Band gaps of crystals that contain oxygen

For 14 crystals that contain oxygen I computed the band gaps with LAK in VASP, and the results are collected in the table below. The geometries used here come from an earlier relaxation with PBEsol. The mean atomic mass in the table is not a calculated result but follows directly from the formula.

| crystal | structure | band gap (eV) | mean atomic mass (u) |
|---|---|---|---|
| NbCrS2O10 | P4 | 0.000 | 26 |
| Sc3AlFe2O9 | Cmmm | 0.000 | 28 |
| LuScNiO4 | I4mm | 0.000 | 49 |
| Sr2CoCuO6 | P4/mmm | 0.000 | 39 |
| TiNbPb2O6 | P4/mmm | 0.000 | 65 |
| ScAlGa2O6 | P4/mmm | 0.000 | 31 |
| Sc3Ti2N3O4 | I-4m2 | 0.990 | 28 |
| CaLa2FeO6 | R-3 | 1.007 | 47 |
| HfTi3O8 | Immm | 2.537 | 38 |
| TaNb2VO10 | P-4 | 2.659 | 41 |
| BaZr2PbO6 | Pmm2 | 4.067 | 62 |
| SrCaHfSnO6 | F-43m | 4.768 | 52 |
| BaCaHfSnO6 | F-43m | 4.806 | 57 |
| SiO2 | Ima2 | 6.177 | 20 |

The mean band gap is 4.037 eV over the 3 crystals that contain hafnium and 1.355 eV over the others. Sorting by mean atomic mass tells little about the band gap here, as the two do not appear to be related.